This table covers 17 crystals of two elements. Its columns give the volume per atom and density, computed with MACE-MPA-0 using MACE 0.3.16. One column is different. The mean atomic mass comes from the formula, not from the calculations.

| crystal | structure | volume per atom (Å³) | density (g/cm³) | mean atomic mass (u) |
|---|---|---|---|---|
| Au3Bi | Fm-3m | 20.997 | 15.81 | 200 |
| AgRu | Pmmn | 15.588 | 11.13 | 104 |
| GaIn3 | I4/mmm | 25.141 | 6.84 | 104 |
| CrSb | zinc blende | 30.238 | 4.77 | 87 |
| NiPd | R-3m | 13.386 | 10.24 | 83 |
| TaSi2 | fluorite | 18.638 | 7.04 | 79 |
| NbCu | NiAs type | 16.850 | 7.71 | 78 |
| MgTe | rock salt | 26.831 | 4.70 | 76 |
| YZn5 | P6/mmm | 16.977 | 6.78 | 69 |
| Co3Tc | Imm2 | 11.669 | 9.77 | 68 |
| Zn13Fe | C2/m | 14.515 | 7.40 | 65 |
| ZnS | R3m | 20.230 | 4.00 | 49 |
| ZnAl | Cm | 15.986 | 4.80 | 46 |
| VS2 | Pnnm | 16.066 | 3.96 | 38 |
| VAl2 | P6/mmm | 14.585 | 3.98 | 35 |
| Al7Cu | C2/m | 15.766 | 3.32 | 32 |
| MoB4 | Immm | 8.643 | 5.35 | 28 |

Now compare the density with the mean atomic mass. Crystals whose density is higher mostly have a higher mean atomic mass too. This is a tendency, not a strict rule. Compare Co3Tc with CrSb. The density is 9.77 g/cm³ for Co3Tc and 4.77 g/cm³ for CrSb. The mean atomic mass is 68 u for Co3Tc and 87 u for CrSb. So here the trend breaks, since the mean atomic mass of Co3Tc is lower. CrSb has the heavier atoms, yet it is less dense than Co3Tc. The reason is that its atoms take up more room. Its volume per atom is 30.238 Å³, against 11.669 Å³ for Co3Tc. Density is mean atomic mass over volume per atom. So the extra volume outweighs the extra mass. Now split the table. 3 crystals contain aluminium. Their mean density is 4.03 g/cm³. The others average 7.54 g/cm³.